### Computed ionisation energy, mean nearest-neighbour distance, band gap and electron affinity of single layers that contain tellurium

Each row of the table is one of 13 single layers that contain tellurium. The columns hold ionisation energy, mean nearest-neighbour distance, band gap and electron affinity, and these were computed in GPAW 26.7.0 with PBE+D3(BJ).

```
crystal     ionisation energy (eV)  mean nearest-neighbour distance (Å)  band gap (eV)  electron affinity (eV)
GaTeCl                       6.554                                 2.36          2.314                   4.241
ZnPTe3                       4.798                                 2.49          0.559                   4.239
Cr2SiGeTe6                   4.835                                 2.56          0.286                   4.548
Ga5InTe6                     4.969                                 2.59          1.377                   3.592
CrGeTe3                      4.813                                 2.59          0.223                   4.590
PtTe2                        4.667                                 2.69          0.631                   4.035
NaSbTeSe                     4.663                                 2.76          0.451                   4.213
InTeI                        6.021                                 2.77          1.988                   4.033
SbAsTe2S                     4.827                                 2.82          0.839                   3.988
BiAsTe2Se                    5.085                                 2.91          0.755                   4.329
Bi4Te2Se3S                   5.559                                 2.92          0.820                   4.738
Bi4Te3Se3                    5.562                                 2.96          0.947                   4.615
Bi5SbTe8Se                   5.203                                 3.05          0.816                   4.387
```

Of all the crystals here, GaTeCl has the highest ionisation energy, with 6.554 eV. The lowest ionisation energy is found for NaSbTeSe, with 4.663 eV. Most crystals with a higher ionisation energy also have a larger band gap. This is a tendency, not a strict rule. Not every pair fits. Compare Cr2SiGeTe6 (ionisation energy 4.835 eV, band gap 0.286 eV) with PtTe2 (ionisation energy 4.667 eV, band gap 0.631 eV). The ionisation energy is higher for Cr2SiGeTe6, and yet the band gap is smaller.